Each row of the table belongs to one of 9 films with (11-20) faces and gives ionisation energy, electron affinity and band gap, calculated with rSCAN in VASP. The crystal structures were relaxed beforehand with another method, r2SCAN.

```
crystal	crystal structure	film	ionisation energy (eV)	electron affinity (eV)	band gap (eV)
Ca2BrN(11-20)	R-3m	7.3 Å	3.19	1.7	1.49
CsLiS(11-20)	P6_3/mmc	8.5 Å	3.85	1.3	2.53
ScAlN2(11-20)	R3m	11.5 Å	4.31	2.1	2.25
NaYS2(11-20)	R-3m	5.9 Å	4.77	2.8	2.01
B2PN(11-20)	R3m	10.1 Å	4.96	4.7	0.22
NaBiS2(11-20)	R-3m	8.1 Å	5.00	2.9	2.15
HgCdTe2(11-20)	P3m1	9.2 Å	5.50	4.1	1.44
GaInP2(11-20)	R3m	10.0 Å	5.52	4.2	1.32
AlBN2(11-20)	R3m	5.7 Å	5.57	2.4	3.12
```

AlBN2(11-20) shows the largest band gap here (3.12 eV), B2PN(11-20) the smallest (0.22 eV). Crystals with a larger electron affinity mostly have a smaller band gap, though not without exceptions. Compare NaBiS2(11-20) with Ca2BrN(11-20): NaBiS2(11-20) has the larger electron affinity, 2.9 eV against 1.7 eV, and still its band gap (2.15 eV) is larger than that of Ca2BrN(11-20) (1.49 eV).